This entry covers 11 films with (11-20) faces. Their surface energy and mean nearest-neighbour distance come from PET-OMat-S calculations run in UPET.

```
crystal          crystal structure    film  surface energy (J/m²)  mean nearest-neighbour distance (Å)
GaAlAs2(11-20)                 R3m   4.1 Å                  0.516                               2.4229
BaHfN2(11-20)                  R3m   5.5 Å                  0.779                               2.1380
SnC(11-20)                    P3m1   7.1 Å                  0.856                               1.9047
NbSiC2(11-20)                  R3m   8.0 Å                  1.732                               1.9144
AlCu(11-20)                   R-3m   6.9 Å                  1.230                               2.5478
In4AsP2N(11-20)                R3m  10.1 Å                  0.373                               2.4224
Bi(11-20)                     R-3m   4.6 Å                  0.259                               3.0339
Zn4CdSe5(11-20)                R3m   4.1 Å                  0.212                               2.4242
InBP2(11-20)                  P3m1   3.6 Å                  0.101                               2.0342
AlIn2Sb3(11-20)               P3m1   6.8 Å                  0.400                               2.7772
NiCu(11-20)                   R-3m   8.6 Å                  2.136                               2.4352
```

The surface energy ranges from 0.101 J/m² for InBP2(11-20) up to 2.136 J/m² for NiCu(11-20). Knowing the surface energy of a crystal in this table tells you little about its mean nearest-neighbour distance.